### Degree of spin polarisation near the Fermi level and Fermi velocity of crystals that contain iron

The table lists degree of spin polarisation near the Fermi level and Fermi velocity for 12 crystals that contain iron, calculated with PW91 in FLEUR. Structures had been relaxed with PBEsol before these calculations. The mean atomic mass is not a calculated result. It follows from the formula.

| crystal | structure | degree of spin polarisation (%) | mean atomic mass (u) | mean Fermi velocity (×10⁵ m/s) |
|---|---|---|---|---|
| FeNiB2 | Amm2 | 8 | 34.0 | 3.177 |
| FeO | rock salt | 94 | 35.9 | 3.149 |
| Fe2P | antifluorite | 60 | 47.6 | 3.440 |
| Fe2SeO | R-3m | 40 | 51.7 | 2.323 |
| MnFe2Co | Immm | 25 | 56.4 | 2.997 |
| Fe2CoNi | R-3m | 41 | 57.3 | 2.426 |
| FeCoNi | P3m1 | 63 | 57.8 | 2.449 |
| FeCo2 | P-3m1 | 44 | 57.9 | 2.965 |
| Fe2NiRu | P4/mmm | 11 | 67.9 | 2.312 |
| Fe2CoPt | Pmmm | 54 | 91.4 | 2.972 |
| Fe2PdPt | Pmmm | 45 | 103.3 | 4.494 |
| FePt | P4/mmm | 35 | 125.5 | 5.259 |

Of all crystals here, FeO has the highest degree of spin polarisation near the Fermi level and FeNiB2 the lowest. Sorting by the Fermi velocity leaves the degree of spin polarisation near the Fermi level without a clear pattern. FeNiB2 and FeO match in Fermi velocity (3.177 ×10⁵ m/s against 3.149 ×10⁵ m/s) but not in degree of spin polarisation near the Fermi level (8 % against 94 %).